We calculated the band gap, electron affinity and ionisation energy of 6 films with (311) faces with PBEsol, running the calculations in VASP. The table gathers the results.

| crystal | crystal structure | film | band gap (eV) | electron affinity (eV) | ionisation energy (eV) |
|---|---|---|---|---|---|
| Na2Te(311) | antifluorite | 8.7 Å | 1.35 | 2.5 | 3.889 |
| Li2Te(311) | antifluorite | 11.8 Å | 2.13 | 2.5 | 4.584 |
| Ge(311) | diamond | 7.0 Å, H-capped | 1.41 | 3.4 | 4.846 |
| Si(311) | diamond | 9.8 Å, H-capped | 1.18 | 3.8 | 4.955 |
| Sn(311) | diamond | 5.9 Å, H-capped | 1.33 | 3.7 | 5.016 |
| SrF2(311) | fluorite | 10.4 Å | 5.46 | 1.4 | 6.904 |

A crystal with a larger electron affinity will, more often than not, have a smaller band gap. Not every pair follows this rule. Ge(311) has a larger electron affinity than Na2Te(311) (3.4 eV against 2.5 eV), yet its band gap is larger: 1.41 eV against 1.35 eV. Of all the crystals listed, SrF2(311) has the largest band gap and Si(311) the smallest band gap, with 5.46 eV and 1.18 eV.